## Crystals of space group Pmm2 that contain tellurium and their calculated lattice parameter a and lattice parameter b

The following data cover 7 crystals of space group Pmm2 that contain tellurium. For each crystal they give the lattice parameter a and lattice parameter b, calculated with rev-vdW-DF2 in Quantum ESPRESSO.

| crystal | a (Å) | b (Å) |
|---|---|---|
| VWMo2Te8 | 3.5621 | 13.8583 |
| WMo3Te8 | 3.5494 | 14.0987 |
| NbW2MoTe8 | 3.5877 | 13.9398 |
| TiWMo2Te8 | 3.5799 | 13.8666 |
| VMo3Te6S2 | 3.4516 | 13.8055 |
| W3MoTe2Se6 | 3.3647 | 13.4441 |
| Pt3MoTe2Se6 | 3.5329 | 12.1632 |

In most cases, a larger lattice parameter a goes with a larger lattice parameter b. A counterexample is found in TiWMo2Te8 and WMo3Te8. With 3.5799 Å against 3.5494 Å, TiWMo2Te8 has the larger lattice parameter a. With 13.8666 Å against 14.0987 Å, its lattice parameter b is still smaller than that of WMo3Te8.